### A survey of crystals of four elements by calculated band gaps

For 7 crystals of four elements, the band gaps listed here were calculated with r2SCANh, using VASP 6.6.1. Prior to the calculations, PBE was used to relax the crystal structures. Unlike the other columns, the mean atomic mass comes from the formula, not from the calculations.

| crystal | band gap (eV) | mean atomic mass (u) |
|---|---|---|
| Li2BiSbO6 (Amm2) | 1.7 | 44 |
| NaLaBiI (P4/mmm) | 0.5 | 124 |
| MgZnSeS (Pmm2) | 3.1 | 50 |
| MgSn2Se2S (P-3m1) | 0.6 | 75 |
| KCuTe2H2 (Pm) | 1.8 | 60 |
| Li2TiCu2S4 (I-42m) | 2.4 | 35 |
| CeCuSnH (P-3m1) | 0.5 | 81 |

On average, the band gap is 2.0 eV for the 3 crystals that contain sulfur, against 1.1 eV for the rest. In general, a larger band gap goes with a lower mean atomic mass, though not in every case. For MgZnSeS, the band gap of 3.1 eV exceeds the 1.7 eV of Li2BiSbO6, yet its mean atomic mass is higher, 50 u against 44 u, contrary to the trend.